Results for films that contain lead: minimum direct gap, ionisation energy and electron affinity

Using Quantum ESPRESSO with PBE, we computed the minimum direct gap, ionisation energy and electron affinity of 13 films that contain lead. The table gives the values. Structure relaxation had been done in advance, with PBEsol.

```
crystal	crystal structure	film	minimum direct gap (eV)	ionisation energy (eV)	electron affinity (eV)
CaPbTeSe(11-20)	–	9 Å, Se at the surface	1.676	4.6	3.07
BaSn2PbS4(010)	–	12 Å, Pb at the surface	1.822	4.9	3.10
Pb2TeS(11-20)	R-3m	4.4 Å	1.597	4.8	3.27
CdPbSeS(11-20)	R3m	8.0 Å	1.951	4.9	3.32
Pb5SeS4(11-20)	R-3m	8.4 Å	1.326	4.6	3.32
PbS(110)	rock salt	12.5 Å	1.068	4.4	3.38
Pb2SeS(100)	Pmn2_1	8.6 Å	1.161	4.5	3.43
PbSnS2(110)	P4/mmm	8.7 Å	0.262	3.7	3.51
Pb5TeSe4(110)	C2/m	8.2 Å	0.985	4.6	3.65
Pb2TeSe(11-20)	R-3m	8.9 Å	0.969	4.7	3.76
Pb5Te2Se3(100)	C2/m	12.7 Å	1.007	4.8	3.81
Pb3TeSeS(100)	I4mm	8.7 Å	0.873	4.6	3.85
Pb3SeS2(10-10)	P-3m1	14.6 Å	0.767	4.7	3.94
```

The largest electron affinity in the table was found for Pb3SeS2(10-10), at 3.94 eV. The smallest electron affinity was that of CaPbTeSe(11-20), at 3.07 eV. Crystals with a larger minimum direct gap mostly had a smaller electron affinity, though not in every case. Pb5Te2Se3(100) and PbSnS2(110) went against the tendency. The minimum direct gap was larger for Pb5Te2Se3(100) (1.007 eV) than for PbSnS2(110) (0.262 eV), while the electron affinity of Pb5Te2Se3(100) (3.81 eV) was larger than that of PbSnS2(110) (3.51 eV). We split the table into the 9 crystals that contain selenium and the rest. Their mean electron affinities were 3.57 eV and 3.31 eV.